**Calculated mean nearest-neighbour distance, density and band gap of crystals that contain lead**

For 8 crystals that contain lead, the mean nearest-neighbour distance, density and band gap below were computed with PW91 using VASP 6.6.1.

| crystal | structure | mean nearest-neighbour distance (Å) | density (g/cm³) | band gap (eV) |
|---|---|---|---|---|
| SnPbSe2 | P4/mmm | 3.07 | 7.0 | 0.000 |
| PbZrO3 | Amm2 | 2.11 | 7.7 | 2.682 |
| SnPbO3 | Amm2 | 2.13 | 8.7 | 0.899 |
| PbBi | P4/mmm | 3.54 | 10.7 | 0.000 |
| Li3GaPbTe4 | P-43m | 2.81 | 4.7 | 0.514 |
| CaLiPb2 | F-43m | 3.35 | 6.6 | 0.000 |
| CdPbSe2 | P4/mmm | 2.99 | 7.4 | 0.000 |
| Ba3ZrPb2O9 | P-3m1 | 2.31 | 7.3 | 0.622 |

In most pairs of crystals, the one with the larger band gap has the smaller mean nearest-neighbour distance. Band gaps from PW91 are usually smaller than measured ones.